## Volume per atom and density of crystals that contain palladium

For 10 crystals that contain palladium we calculated volume per atom and density with r2SCAN, using VASP 6.6.1, and collected the results in the table. The column for mean atomic mass is taken from the formula, not from the calculations.

```
crystal         structure  mean atomic mass (u)  volume per atom (Å³)  density (g/cm³)
Co3PdRuSi10          Imm2                 44.34                 13.57             5.43
PdSe          zinc blende                 92.70                 22.54             6.83
CoCuPd2O4            P2/m                 49.91                 10.65             7.78
Sr2Pd4BiAs2P         P4mm                 99.07                 20.89             7.88
Cu4Pd              P4_2/m                 72.12                 12.25             9.77
Ag2PdSn              P3m1                110.22                 18.62             9.83
GaPd            CsCl type                 88.07                 14.62            10.01
Pd3As                 I-4                 98.55                 15.36            10.65
InPd2            P6_3/mmc                109.22                 16.73            10.84
InAg2AuPd             R3m                126.79                 17.92            11.75
```

No crystal here exceeds the volume per atom of PdSe, which is 22.54 Å³, and none falls below that of CoCuPd2O4, which is 10.65 Å³. There is a tendency for the mean atomic mass to be higher in crystals whose volume per atom is larger.

An exception appears with PdSe (volume per atom 22.54 Å³, mean atomic mass 92.70 u) and InPd2 (volume per atom 16.73 Å³, mean atomic mass 109.22 u): the crystal with the larger volume per atom, PdSe, has the lower mean atomic mass. We find a further exception in Sr2Pd4BiAs2P and InAg2AuPd. Here Sr2Pd4BiAs2P has the larger volume per atom, 20.89 Å³ versus 17.92 Å³, while its mean atomic mass of 99.07 u is lower than the value of 126.79 u for InAg2AuPd.